## Results for crystals that contain fluorine: band gaps

For 9 crystals that contain fluorine, the table reports the band gaps as calculated with LDA in FLEUR MaX-R8.1. The calculations use crystal structures relaxed beforehand with another method, r2SCAN+D3(BJ). The mean atomic mass does not come from the calculations. It follows from the formula.

```
crystal,mean atomic mass (u),band gap (eV)
AuBiF4 (Cmmm),80.3,0.3
PbF4 (I4/mmm),56.6,1.9
Cs2CdCl2F2 (P4/mmm),69.6,3.2
HgF (wurtzite),109.8,0.0
HgF (zinc blende),109.8,0.0
Na4SrTe2F2 (P4/mmm),52.5,0.5
HgF (I4/mmm),109.8,1.2
SF6 (Im-3m),20.9,6.2
AuSbF4 (Cmmm),65.8,0.4
```

A higher mean atomic mass generally goes along with a smaller band gap in this table, although the trend is not strict. Cs2CdCl2F2 runs against this trend. Its mean atomic mass is higher than that of Na4SrTe2F2 (69.6 u against 52.5 u), yet its band gap is larger (3.2 eV against 0.5 eV).